**Films with (110) faces: band gap, surface energy, electron affinity and mean nearest-neighbour distance**

Listed are 9 films with (110) faces with their band gap, surface energy, electron affinity and mean nearest-neighbour distance, as calculated with r2SCAN+rVV10 in the unnamed plane-wave code.

| crystal | crystal structure | film | band gap (eV) | surface energy (J/m²) | electron affinity (eV) | mean nearest-neighbour distance (Å) |
|---|---|---|---|---|---|---|
| ScInN2(110) | P4/mmm | 4.5 Å | 0.269 | 1.3 | 3.6 | 2.192 |
| PbS(110) | rock salt | 14.6 Å | 0.272 | 0.6 | 4.1 | 2.855 |
| GaP(110) | zinc blende | 7.8 Å | 1.457 | 1.0 | 4.2 | 2.328 |
| AlN(110) | zinc blende | 4.6 Å | 2.039 | 2.8 | 3.3 | 1.815 |
| MgZnTe2(110) | I-42d | 6.7 Å | 2.283 | 0.5 | 3.4 | 2.625 |
| Ti3Pb2O8(110) | C2/m | 10.6 Å | 2.702 | 0.8 | 3.0 | 1.938 |
| LuVO4(110) | I4_1/amd | 7.5 Å | 3.012 | 1.1 | 4.9 | 1.791 |
| Y2Si2O7(110) | C2/m | 5.4 Å | 4.269 | 1.4 | 2.1 | 1.728 |
| YTaO4(110) | C2/c | 14.2 Å | 4.472 | 1.4 | 1.1 | 1.955 |

Surface energy and mean nearest-neighbour distance tend to move in opposite directions, a higher surface energy mostly going with a smaller mean nearest-neighbour distance. The tendency does not hold for YTaO4(110) and LuVO4(110): the surface energy of YTaO4(110) is higher (1.4 J/m² against 1.1 J/m²), while its mean nearest-neighbour distance is larger (1.955 Å against 1.791 Å). The comparison of ScInN2(110) with Ti3Pb2O8(110) also runs counter to the tendency. The surface energy of ScInN2(110) is higher (1.3 J/m² against 0.8 J/m²), while its mean nearest-neighbour distance (2.192 Å) is larger than that of Ti3Pb2O8(110) (1.938 Å). Y2Si2O7(110) has the smallest mean nearest-neighbour distance (1.728 Å), and PbS(110) the largest (2.855 Å).